Calculated mean nearest-neighbour distance and surface energy of films that contain platinum

All entries are calculated values: the mean nearest-neighbour distance and surface energy of 11 films that contain platinum, computed with PET-OMat-S using UPET.

| crystal | crystal structure | film | mean nearest-neighbour distance (Å) | surface energy (J/m²) |
|---|---|---|---|---|
| Y2ZnPt(110) | P4/mmm | 12.6 Å | 2.95 | 0.954 |
| GaInPt(110) | half-Heusler | 10.9 Å | 2.66 | 0.694 |
| SrPtGe3(100) | I4mm | 9.0 Å | 2.65 | 0.663 |
| SrPtAs(11-20) | P6_3/mmc | 4.3 Å | 2.63 | 0.646 |
| TiAl3CuPt(010) | Amm2 | 5.5 Å | 2.61 | 1.677 |
| CoPt(11-20) | R-3m | 8.1 Å | 2.58 | 2.185 |
| Fe2Ni9Pt(0001) | P-3m1 | 6.2 Å | 2.51 | 2.215 |
| Al5Co4Pt(110) | P4/mmm | 4.0 Å | 2.49 | 1.955 |
| Ni3Pt(001) | C2/c | 7.3 Å | 2.48 | 2.200 |
| VNiPt(100) | Imm2 | 6.6 Å | 2.48 | 2.399 |
| PtSi(001) | Pnma | 8.9 Å | 2.43 | 1.366 |

No crystal in the table exceeds the surface energy of VNiPt(100) (2.399 J/m²), and none falls below that of SrPtAs(11-20) (0.646 J/m²). A higher surface energy is, for most entries, accompanied by a smaller mean nearest-neighbour distance. The trend does not hold for Fe2Ni9Pt(0001) and PtSi(001). Although the surface energy of Fe2Ni9Pt(0001), 2.215 J/m², is higher than that of PtSi(001), 1.366 J/m², the mean nearest-neighbour distance of Fe2Ni9Pt(0001) (2.51 Å) is larger than that of PtSi(001) (2.43 Å). Among the entries, 3 crystals contain nickel. Their mean surface energy is 2.271 J/m², against 1.268 J/m² for the rest of the table.